Calculated elastic constant C33, formation energy and elastic constant C44 for crystals of four elements

The table lists 11 crystals of four elements with their elastic constant C33, formation energy and elastic constant C44. All values were calculated with MACE-MPA-0 in MACE 0.3.16.

```
crystal     structure  C33 (GPa)  formation energy (eV/atom)  C44 (GPa)
Li4In2CoAu        R3m        108                      −0.249         23
CdSnPb2Se4        R3m         67                      −0.514         22
AlRuBi2O6      P4/mmm        260                      −1.515         32
Cs4VBiCl12       R-3m          5                      −1.628          4
Na2GeSnO4       P-6m2        152                      −1.421         45
BaSrRuO4         I4mm        172                      −2.169         39
YCu2PS2        I4/mmm        119                      −0.522          4
ScZn4AlO7    P6_3/mmc        261                      −2.268         45
YScAl2O6        P-3m1        264                      −3.377        136
CaHfAl2O6      P4/mmm        363                      −3.041        121
CaCu2PbSe4        I-4         44                      −0.558          9
```

- Here formation energy and elastic constant C33 mostly move in opposite directions. A higher formation energy usually comes with a lower elastic constant C33.
- Compare YCu2PS2 and Cs4VBiCl12. YCu2PS2 has the higher formation energy, −0.522 eV/atom against −1.628 eV/atom. But its elastic constant C33, 119 GPa, is higher than the 5 GPa of Cs4VBiCl12.
- Of all the crystals here, Li4In2CoAu has the highest formation energy: −0.249 eV/atom. At the other end sits YScAl2O6, with −3.377 eV/atom.
- 6 crystals in the table contain oxygen. Their mean formation energy is −2.298 eV/atom. The rest average −0.694 eV/atom.